Using MACE-MPA-0 as implemented in MACE 0.3.16, we obtain the transverse speed of sound, lattice parameter a and shear modulus of 7 crystals of space group Pn-3m, shown in the table.

```
crystal   transverse speed of sound (km/s)   a (Å)  shear modulus (GPa)
Ag2O                                 0.718  4.8336                  3.5
Cu2O                                 1.197  4.2918                  8.6
Hg3P2                                1.200  6.3510                 12.4
AlGa3Au2                             1.494  6.1596                 20.0
Al3GaPt2                             1.892  5.9495                 30.5
Ni2Si3Ge                             2.824  5.5333                 42.9
Zr2HO3                               3.526  5.0976                 72.2
```

The order by transverse speed of sound matches the order by shear modulus for every crystal in the table. Of all crystals listed, Zr2HO3 shows the highest shear modulus, at 72.2 GPa, while Ag2O shows the lowest, at 3.5 GPa.